Computed distance to the site's neighbours and density of states near the Fermi level of selected point defects in crystals that contain silicon

We calculated the distance to the site's neighbours and density of states near the Fermi level of 9 point defects in crystals that contain silicon with PBE, using VASP. The table shows the results.

```
crystal	crystal structure	defect	mean distance to neighbours (Å)	DOS within 0.4 eV of the Fermi level (states/eV per atom)
PdPtSi2	Pmn2_1	Au-doped, cell of 32 atoms	2.7444	0.3
TiSi2	Cmcm	Sc-doped, cell of 30 atoms	2.7191	0.3
Nb4FeSi	P4/mcc	Ga-doped, cell of 24 atoms	2.7033	1.0
HfTiSi2	P2_1/m	6.25% Al	2.6822	0.4
Ta5Si3	I4/mcm	16.7% Ge	2.6329	0.4
Pd2Si	P-62m	Ge-doped, cell of 27 atoms	2.5471	0.2
Ni3Si	Cu3Au type	8.33% Co	2.4718	0.6
CoNiSi4	P4/mmm	Mn-doped, cell of 24 atoms	2.3265	0.3
Co3Ni2Si10	Immm	Fe-doped, cell of 30 atoms	2.3145	0.3
```

The largest distance to the site's neighbours belongs to Au-doped PdPtSi2, at 2.7444 Å, while Fe-doped Co3Ni2Si10 has the smallest, at 2.3145 Å. For these crystals, knowing the distance to the site's neighbours says little about the density of states near the Fermi level. The distance to the site's neighbours is almost equal for Sc-doped TiSi2 and Ga-doped Nb4FeSi, at 2.7191 Å and 2.7033 Å, while the density of states near the Fermi level differs clearly, at 0.3 states/eV per atom and 1.0 states/eV per atom.